# Films that contain hydrogen compared by electron affinity, ionisation energy and surface energy

The table lists the electron affinity, ionisation energy and surface energy of 18 films that contain hydrogen, calculated with PBEsol in GPAW 26.7.0.

```
crystal,crystal structure,film,electron affinity (eV),ionisation energy (eV),surface energy (J/m²)
Mg3H2Cl4(100),I4/mmm,10.9 Å,3.26,7.376,0.2
Na2PtH6(110),Fm-3m,10.2 Å,2.60,6.117,0.3
H4BrN(110),P-43m,5.6 Å,1.85,5.745,0.2
NaHS(010),P2_1/m,9.0 Å,2.31,5.439,0.3
YHSe(11-20),P-6m2,7.6 Å,3.28,4.932,1.2
CaHF(110),half-Heusler,9.5 Å,0.91,4.766,0.6
BaHCl(100),P4/nmm,6.5 Å,1.29,4.426,0.5
PbHCl(11-20),P6_3/mmc,7.8 Å,3.57,4.412,0.1
Na4H3F(110),P4/mmm,9.5 Å,0.83,4.253,0.2
NaH(001),rock salt,16.8 Å,0.89,4.144,0.2
SrCaH4(010),Pmc2_1,6.9 Å,1.21,3.998,0.7
Ca2OsH6(111),Fm-3m,8.3 Å,1.15,3.881,0.6
SrGaSiH(11-20),P3m1,4.2 Å,3.34,3.881,0.9
BaTlSiH(11-20),P3m1,6.8 Å,3.66,3.800,0.7
BaAlSiH(11-20),P3m1,10.8 Å,3.29,3.738,0.9
KH(110),rock salt,15.9 Å,0.82,3.415,0.3
Sr2MgH6(10-10),P-3m1,9.4 Å,1.24,2.792,0.7
K4NiPtH4(110),P4/mmm,5.7 Å,1.84,2.230,0.2
```

The table shows no clear relation between electron affinity and surface energy. The mean electron affinity is 3.43 eV for the 3 crystals that contain silicon and 1.80 eV for all others. Of the crystals listed, BaTlSiH(11-20) has the largest electron affinity, 3.66 eV, and KH(110) has the smallest, 0.82 eV.